# Results for crystals of two elements: calculated band gap and volume per atom

The table below lists the band gap and volume per atom of 10 crystals of two elements, calculated with HSE06+D3(BJ) in VASP. It should be added that the mean atomic mass follows from the formula alone and is not an outcome of the calculations.

| crystal | structure | mean atomic mass (u) | band gap (eV) | volume per atom (Å³) |
|---|---|---|---|---|
| InSe | R3m | 97 | 1.15 | 28.084 |
| CdSe | P6_3/mmc | 96 | 1.23 | 26.405 |
| CdSe | zinc blende | 96 | 1.61 | 27.730 |
| CdSe | wurtzite | 96 | 1.67 | 27.759 |
| CdSe | NiAs type | 96 | 1.05 | 22.200 |
| Se2C | rutile | 57 | 2.86 | 29.256 |
| MoO2 | R3m | 43 | 1.14 | 10.808 |
| SiS2 | Ibam | 31 | 3.77 | 23.064 |
| CrO2 | R3m | 28 | 0.66 | 9.256 |
| H4C5 | P2_1/c | 7 | 3.94 | 9.201 |

For most pairs of crystals in the table, the one with the higher mean atomic mass also has the larger volume per atom. CdSe (P6_3/mmc) and Se2C go against this tendency. CdSe (P6_3/mmc) has the higher mean atomic mass of the two (96 u against 57 u). Yet its volume per atom is smaller: 26.405 Å³ against 29.256 Å³. With a volume per atom of 29.256 Å³, Se2C stands at the top of the set. H4C5 stands at the bottom, with 9.201 Å³.